Each row gives density and mean nearest-neighbour distance for one of 10 crystals that contain arsenic. The values come from PBE+D3 calculations in CP2K.

| crystal | density (g/cm³) | mean nearest-neighbour distance (Å) |
|---|---|---|
| GaIn4Sb3As2 (Cm) | 5.444 | 2.658 |
| In2SbAs (R3m) | 5.439 | 2.718 |
| Ga2SbAs (R3m) | 5.255 | 2.533 |
| In4SbAsP2 (R3m) | 5.099 | 2.627 |
| Al2In4Sb3As3 (P3m1) | 5.023 | 2.651 |
| GaIn3As2P2 (P-4m2) | 4.972 | 2.550 |
| In5AsP4 (R3m) | 4.804 | 2.577 |
| AlGa2SbAs2 (I-4m2) | 4.783 | 2.523 |
| Al3Sb2As (P3m1) | 4.006 | 2.577 |
| Al3As2P (P3m1) | 3.253 | 2.419 |

Crystals with a larger mean nearest-neighbour distance mostly have a higher density as well. An exception: In5AsP4 has a larger mean nearest-neighbour distance than Ga2SbAs (2.577 Å against 2.533 Å), yet its density of 4.804 g/cm³ is lower than the 5.255 g/cm³ of Ga2SbAs.